Listed below are the degree of spin polarisation near the Fermi level and density of states near the Fermi level of 8 crystals of space group I4/mcm, each computed at the PBEsol level with VASP.

| crystal | degree of spin polarisation (%) | DOS within 0.2 eV of the Fermi level (states/eV per atom) |
|---|---|---|
| Co2Pd | 77.0 | 1.225 |
| Co2Ni | 74.3 | 1.171 |
| Co2Cu | 70.5 | 1.116 |
| Co2B | 49.6 | 1.064 |
| Co2Ag | 66.6 | 0.955 |
| FeBi2 | 60.9 | 0.952 |
| KFeF3 | 100.0 | 0.794 |
| MnCdO3 | 98.4 | 0.078 |

- With 1.225 states/eV per atom, Co2Pd showed the highest density of states near the Fermi level of all entries. At the other end, the density of states near the Fermi level of MnCdO3 was 0.078 states/eV per atom.
- A comparison of the degree of spin polarisation near the Fermi level with the density of states near the Fermi level revealed no systematic connection for these crystals.
- For the 5 crystals that contain cobalt, the density of states near the Fermi level averaged 1.106 states/eV per atom. The other crystals averaged 0.608 states/eV per atom.